Calculated outward shift of the neighbours and defect formation energy for point defects in crystals that contain indium

Each row is one of 12 point defects in crystals that contain indium, with its calculated outward shift of the neighbours and defect formation energy. The method was PET-OMAD-S+D3(BJ), and the program was UPET.

```
crystal     crystal structure                                                                         defect  mean outward shift of neighbours (Å)  defect formation energy (eV)
AlGa2InO6                  R3                                            In-on-Al antisite, cell of 40 atoms                                  0.17                           4.2
In2AsP                     Pm                               In-on-P antisite (site 3 of 3), cell of 24 atoms                                  0.17                           2.3
Ba3In2SeO5             P4/mmm                                    Ba vacancy (12-fold site), cell of 32 atoms                                  0.15                           7.8
AlGaInP3                 Imm2                                            In-on-Ga antisite, cell of 30 atoms                                  0.15                           0.4
GaInS2                  P-3m1  S-on-Ga antisite, +0.75% biaxial strain in the (0001) plane, cell of 32 atoms                                  0.14                           1.8
InAgSe2                 I-42d                                            In-on-Ag antisite, cell of 32 atoms                                  0.07                           0.4
ScInN2                   R-3m                            N vacancy (next to 3 In and 3 Sc), cell of 31 atoms                                  0.02                           2.6
AlGaInSb3                P3m1                                            Al-on-Ga antisite, cell of 24 atoms                                  0.01                           0.1
AlInS3                    R3c                                                   Al vacancy, cell of 29 atoms                                  0.00                           5.7
AlIn5As6                   Cm                              As-on-In antisite (site 1 of 5), cell of 36 atoms                                 −0.08                           1.5
GaIn3Sb4                 Amm2                                                   Ga vacancy, cell of 31 atoms                                 −0.44                           1.9
InAlSb2                 I-42d                                                   In vacancy, cell of 31 atoms                                 −0.51                           2.3
```

Here the defect formation energy of a crystal does not help to predict its outward shift of the neighbours. At the top for defect formation energy stands the Ba vacancy in Ba3In2SeO5, with 7.8 eV. At the bottom stands the Al-on-Ga antisite in AlGaInSb3, with 0.1 eV.